Crystals of three elements: effective hole mass and effective electron mass

Using GPAW with local orbitals and PBE, I worked out the effective hole mass and effective electron mass of 12 crystals of three elements. The results are gathered in the table. The atomic positions and cells had been relaxed with PBEsol before I ran these calculations.

| crystal | hole mass (mₑ) | electron mass (mₑ) |
|---|---|---|
| AgSbF4 (Cmmm) | 1.023 | 0.946 |
| Ga4SeS3 (Pm) | 0.557 | 0.367 |
| HfPbO3 (I4/m) | 1.117 | 0.384 |
| WSnO5 (Pmn2_1) | 2.493 | 0.663 |
| ZrCoSb (half-Heusler) | 1.232 | 1.670 |
| AlGa3O6 (Cm) | 3.241 | 0.267 |
| NaBiTe2 (R3m) | 0.287 | 0.365 |
| Cu2ICl (P-4m2) | 0.547 | 0.164 |
| MgZnSe2 (P3m1) | 0.385 | 0.137 |
| Zn4TeSe3 (Cm) | 0.258 | 0.102 |
| In4SeS3 (Pm) | 0.324 | 0.242 |
| In2IBr (C2/m) | 0.236 | 0.188 |

I see a general tendency for the effective hole mass to be larger when the effective electron mass is larger. It is a tendency, not a law. The tendency does not hold for AgSbF4 compared with AlGa3O6. Although the effective electron mass of AgSbF4 is larger (0.946 mₑ against 0.267 mₑ), its effective hole mass, 1.023 mₑ, is smaller than the 3.241 mₑ of AlGa3O6. Averaging the effective hole mass gives 2.284 mₑ for the 3 crystals that contain oxygen and 0.539 mₑ for all the others. The largest effective hole mass in the table belongs to AlGa3O6, at 3.241 mₑ, and the smallest to In2IBr, at 0.236 mₑ.